Films that contain hafnium: calculated surface energy and mean nearest-neighbour distance

For 15 films that contain hafnium, the surface energy and mean nearest-neighbour distance were calculated with MACE-MPA-0+D3(BJ) using MACE, and the results are collected in the table below.

| crystal | crystal structure | film | surface energy (J/m²) | mean nearest-neighbour distance (Å) |
|---|---|---|---|---|
| Sr2ZrHfO6(100) | I4/m | 11.6 Å | 1.415 | 2.1353 |
| HfO2(100) | P4_2/nmc | 5.4 Å | 1.972 | 2.1357 |
| Sr2HfSnO6(100) | I4/m | 11.4 Å | 1.504 | 2.1308 |
| MgHf2O5(010) | Cmcm | 10.3 Å | 1.830 | 1.9880 |
| ZrHfSe4(100) | I-4m2 | 10.5 Å | 0.412 | 2.5454 |
| Li2HfO3(010) | C2/c | 4.5 Å | 3.010 | 2.0293 |
| HfSiO4(10-10) | P6_3mc | 5.1 Å | 0.419 | 1.6985 |
| HfSO(001) | P2_13 | 5.6 Å | 1.671 | 2.1031 |
| HfC(110) | zinc blende | 7.1 Å | 2.267 | 2.0963 |
| HfSnO4(010) | Cmmm | 13.6 Å | 1.339 | 2.0313 |
| RbHfAgTe3(010) | P2_1/m | 12.5 Å | 0.519 | 2.8906 |
| HfTiSi2C4(11-20) | P3m1 | 8.1 Å | 1.642 | 1.8883 |
| HfGeO4(100) | Cmmm | 6.5 Å | 0.835 | 1.8965 |
| ZrHfO4(010) | Pc | 10.1 Å | 1.908 | 2.0659 |
| HfTiO4(001) | P2_1/c | 10.4 Å | 1.344 | 1.9102 |

Li2HfO3(010) tops the table for surface energy with 3.010 J/m², while ZrHfSe4(100) comes last with 0.412 J/m². Within this set, knowing the surface energy of a crystal says little about its mean nearest-neighbour distance. ZrHfSe4(100) and HfSiO4(10-10) have almost the same surface energy (0.412 J/m² and 0.419 J/m²) but clearly different values of mean nearest-neighbour distance (2.5454 Å and 1.6985 Å).